# Computed ionisation energy and band gap for films with (100) faces

Listed below are 6 films with (100) faces together with their ionisation energy and band gap, as calculated with LDA using SIESTA 5.4.2. The geometries had been optimized with HSE06 prior to the calculations reported here.

| crystal | crystal structure | film | ionisation energy (eV) | band gap (eV) |
|---|---|---|---|---|
| SrO2(100) | Cmcm | 5.2 Å | 3.829 | 3.20 |
| CdSn4Se5(100) | I4/m | 9.3 Å | 4.579 | 0.50 |
| K2S3(100) | Cmc2_1 | 3.6 Å | 4.606 | 1.72 |
| SrCu2SiS4(100) | I-42m | 15.3 Å | 4.866 | 1.54 |
| AlCu2BS4(100) | I-4 | 7.6 Å | 5.564 | 1.16 |
| ScHfTaO6(100) | P4_2nm | 7.2 Å | 7.826 | 3.28 |

Knowing the ionisation energy of a crystal in this table gives no clear indication of its band gap.